**Density of states near the Fermi level, band gap and density of crystals that contain oxygen**

We calculated the density of states near the Fermi level, band gap and density of 15 crystals that contain oxygen with LDA in VASP. The results are collected in the table below.

| crystal | DOS within 0.2 eV of the Fermi level (states/eV per atom) | band gap (eV) | density (g/cm³) |
|---|---|---|---|
| NdZnSbO (P4/nmm) | 2.6 | 0.00 | 7.5 |
| BaVZnO4 (I4mm) | 0.4 | 0.00 | 5.6 |
| Li2Ag4O3 (P-3m1) | 0.4 | 0.00 | 7.6 |
| Au2SnPbO4 (P-3m1) | 0.3 | 0.00 | 10.0 |
| BaSrCuO3 (Imm2) | 0.1 | 0.00 | 6.1 |
| SrNbO3 (P4/mbm) | 0.2 | 0.00 | 6.0 |
| RuAsO3 (R3m) | 0.6 | 0.00 | 6.0 |
| TiInO3 (R3c) | 0.6 | 0.00 | 6.4 |
| NaMoO2 (R-3m) | 0.3 | 0.00 | 6.3 |
| TaO2 (I4_1/amd) | 0.2 | 0.00 | 10.3 |
| Ba2HfTaO6 (Fm-3m) | 0.2 | 0.00 | 8.9 |
| Nd2CuO4 (I4/mmm) | 2.7 | 0.00 | 8.0 |
| In2O (Pn-3m) | 0.5 | 0.00 | 6.6 |
| CoPt3O6 (Cmmm) | 0.3 | 0.00 | 11.4 |
| GaCuO2 (R3m) | 0.3 | 0.00 | 6.0 |

For these crystals, the density and the density of states near the Fermi level are not related in any obvious way.

LDA usually gives band gaps that are smaller than measured ones. Compared with measurements, LDA usually underestimates volumes slightly and so overestimates densities slightly.